The table below gives the minimum direct gap and lattice parameter a of 10 crystals with the zinc-blende structure, all calculated with revPBE+D3(BJ) in CP2K.

| crystal | minimum direct gap (eV) | a (Å) |
|---|---|---|
| BN | 8.878 | 3.59 |
| AlN | 4.470 | 4.33 |
| GeC | 4.186 | 4.56 |
| ZnS | 2.322 | 5.35 |
| AlAs | 2.287 | 5.61 |
| ZnTe | 1.407 | 6.06 |
| CdS | 1.231 | 5.85 |
| PbTe | 1.030 | 7.23 |
| CdTe | 0.820 | 6.49 |
| CdSe | 0.704 | 6.10 |

The minimum direct gap is largest for BN, at 8.878 eV, and smallest for CdSe, at 0.704 eV. Broadly, the larger the lattice parameter a, the smaller the minimum direct gap, though the rule is not strict. PbTe has a larger lattice parameter a than CdSe (7.23 Å against 6.10 Å), but its minimum direct gap, 1.030 eV, is larger than that of CdSe, 0.704 eV. If you take the 3 crystals that contain cadmium, their mean minimum direct gap comes to 0.918 eV, against 3.511 eV for the remainder. Along CdS 1.231 eV, CdSe 0.704 eV, CdTe 0.820 eV, where one element moves down its group, the minimum direct gap does not change in a single direction.